# Point defects in crystals that contain manganese: change in volume per atom and distance to the site's neighbours

This table contains calculated values of change in volume per atom and distance to the site's neighbours for 9 point defects in crystals that contain manganese. All calculations were done in MACE 0.3.16 using MACE-MPA-0.

```
crystal     crystal structure                      defect  change in volume (%)  mean distance to neighbours (Å)
MnTe2                    Pa-3                    6.25% Bi                   1.0                             2.85
La2MgMnO6                 R-3  Li-doped, cell of 40 atoms                  −0.8                             2.07
TiMnO3                    R-3   V-doped, cell of 40 atoms                  −0.2                             2.00
MnIr                   P4/mmm  Ti-doped, cell of 32 atoms                   0.9                             2.72
MgMnCr4Se8              F-43m  Cd-doped, cell of 28 atoms                   2.1                             2.78
MnZn4Se5                  R3m  In-doped, cell of 30 atoms                   1.6                             2.67
MnCoNi3Pt3               P4mm                    16.7% Fe                  −1.7                             2.63
MnInPd2Rh2                 Pm                    12.5% Au                   0.6                             2.82
MnCoP                    Pnma                     12.5% S                   0.2                             2.38
```

A larger distance to the site's neighbours usually goes together with a larger change in volume per atom in this table. MnInPd2Rh2 with 12.5% Au has a larger distance to the site's neighbours than In-doped MnZn4Se5 (2.82 Å against 2.67 Å), but its change in volume per atom is smaller (0.6 % against 1.6 %).